Computed change in volume per atom and distance to the site's neighbours across potassium-doped crystals

Calculations with SevenNet-l3i5 in SevenNet 0.13.0 gave the change in volume per atom and distance to the site's neighbours of 9 potassium-doped crystals, which are listed here.

| crystal | crystal structure | defect | change in volume (%) | mean distance to neighbours (Å) |
|---|---|---|---|---|
| TiO2 | I4_1/amd | K-doped, cell of 30 atoms | 10.59 | 2.6070 |
| BaH2 | fluorite | K-doped, cell of 48 atoms | 2.20 | 2.9456 |
| RbF | rock salt | K-doped, cell of 32 atoms | -1.02 | 2.7932 |
| SrGa2 | P6/mmm | K-doped, cell of 24 atoms | 1.12 | 3.5353 |
| Rb | bcc | K-doped, cell of 32 atoms | 0.39 | 4.9646 |
| LaAlO3 | R-3c | K-doped, cell of 40 atoms | 0.13 | 2.7840 |
| RbLuF4 | R-3m | K-doped, cell of 24 atoms | -1.67 | 2.6824 |
| Cs2BaHfS4 | P-3m1 | K-doped, cell of 32 atoms | -0.76 | 3.2151 |
| Ca2Ge | I4/mmm | K-doped, +1.5% biaxial strain in the (001) plane, cell of 24 atoms | 0.69 | 3.2776 |

Of the crystals listed, K-doped TiO2 has the largest change in volume per atom (10.59 %) and K-doped RbLuF4 the smallest change in volume per atom (-1.67 %). Sorting by the distance to the site's neighbours does not bring the change in volume per atom into any recognizable order.